This table covers 9 crystals of space group I-4m2 that contain selenium. For each crystal it gives maximum zone-centre phonon frequency without LO shift, elastic constant C33 and Debye temperature, as calculated with PET-OMat-S in UPET 0.3.1.

```
crystal     max. phonon at Γ, no LO shift (cm⁻¹)  C33 (GPa)  elastic Debye temperature (K)
Al2CuAsSe2                                   382      91.38                            320
Zn4CdSe3S2                                   297      80.38                            270
Mg5TeSe4                                     311      52.79                            229
In2AgAsSe2                                   207      59.35                            194
ZnCd2Te2Se                                   178      52.60                            179
Cd5TeSe4                                     181      53.80                            179
Mg2HgTe2Se                                   271      44.62                            176
Hg5SeS4                                      247      58.70                            167
Hg5TeSe2S2                                   224      50.43                            148
```

Crystals with a higher Debye temperature mostly have a higher elastic constant C33 as well. The rule has exceptions. The tendency fails for ZnCd2Te2Se and Hg5SeS4. The Debye temperature is 179 K for ZnCd2Te2Se and 167 K for Hg5SeS4. The elastic constant C33 is 52.60 GPa for ZnCd2Te2Se and 58.70 GPa for Hg5SeS4, so that of ZnCd2Te2Se is lower.

Crystals that contain mercury number 3. Their Debye temperature averages 164 K. The rest average 228 K. The Debye temperature is highest for Al2CuAsSe2 (320 K). It is lowest for Hg5TeSe2S2 (148 K).